# Data set of crystals that contain boron: density and mean nearest-neighbour distance

For 10 crystals that contain boron we calculated the density and mean nearest-neighbour distance with SevenNet-l3i5, using SevenNet, and collected the results in the table below. The mean atomic mass is included for reference. It follows from the formula and involves no calculation of the crystal.

```
crystal     structure  mean atomic mass (u)  density (g/cm³)  mean nearest-neighbour distance (Å)
Cd3Ge3B2C2      P-6m2                 60.08            6.436                                2.196
AlB2           P6/mmm                 16.20            3.143                                1.953
CoNi3B2          Fmm2                 42.77            8.142                                2.123
LaNi2B2C       I4/mmm                 48.32            6.844                                1.901
AlIn3B2N6          Cm                 39.76            5.798                                1.754
AlBO3            R-3c                 17.16            3.498                                1.499
AlMoB            Cmcm                 44.58            6.304                                2.164
LuRh3B          Pm-3m                 98.90           11.261                                2.262
CaSnB2O6          R-3                 27.64            4.017                                1.559
Ga5BAs6          P3m1                 67.41            5.075                                2.387
```

- The largest mean nearest-neighbour distance here is that of Ga5BAs6, 2.387 Å, and the smallest is that of AlBO3, 1.499 Å.
- Across the table, a larger mean nearest-neighbour distance tends to go with a higher mean atomic mass.
- AlB2 and AlIn3B2N6 are an example where the tendency fails: the mean nearest-neighbour distance of AlB2 is larger (1.953 Å against 1.754 Å), and still its mean atomic mass, 16.20 u, is lower than the 39.76 u found for AlIn3B2N6.